**Results for films that contain gold: surface energy, density of states near the Fermi level, work function and mean nearest-neighbour distance**

The table below lists the surface energy, density of states near the Fermi level, work function and mean nearest-neighbour distance of 12 films that contain gold, all calculated with PBE in VASP.

```
crystal,crystal structure,film,surface energy (J/m²),DOS within 0.2 eV of the Fermi level (states/eV per atom),work function (eV),mean nearest-neighbour distance (Å)
AuPt(10-10),R-3m,4.1 Å,1.22,0.94,5.54,2.7053
AuPd(100),P4/nmm,7.2 Å,1.25,0.97,4.98,2.7454
CoAuSi4(11-20),R-3m,7.8 Å,1.01,0.42,4.87,2.3197
CoAuSi2(100),Pmn2_1,10.5 Å,1.30,0.52,4.73,2.3027
CoAuAs2(10-10),P-3m1,10.0 Å,0.52,0.65,4.70,2.4245
CuAu3Sn4(100),C2/m,16.5 Å,0.77,0.46,4.51,2.7194
GaAu(100),Pnma,12.4 Å,0.72,0.31,4.42,2.6493
AuSb2(001),Pa-3,13.6 Å,0.33,0.40,4.36,2.7672
Cd2AgAuSb2(11-20),R3m,9.4 Å,0.44,0.35,4.31,2.8423
AuSn2(100),Pbca,10.6 Å,0.46,0.45,4.22,2.8233
Cu3AuSn4(10-10),P-3m1,7.4 Å,0.70,0.55,4.18,2.6176
AuSn2Pb2(100),Aea2,13.9 Å,0.39,0.50,3.89,2.8791
```

AuSn2Pb2(100) comes out with the largest mean nearest-neighbour distance, at 2.8791 Å, while CoAuSi2(100) has the smallest mean nearest-neighbour distance, at 2.3027 Å. There is a rough trend that the mean nearest-neighbour distance is smaller where the surface energy is higher. AuPd(100) and CoAuAs2(10-10) do not follow this. The surface energy of AuPd(100) is higher (1.25 J/m² versus 0.52 J/m²), but its mean nearest-neighbour distance of 2.7454 Å is larger than the 2.4245 Å of CoAuAs2(10-10).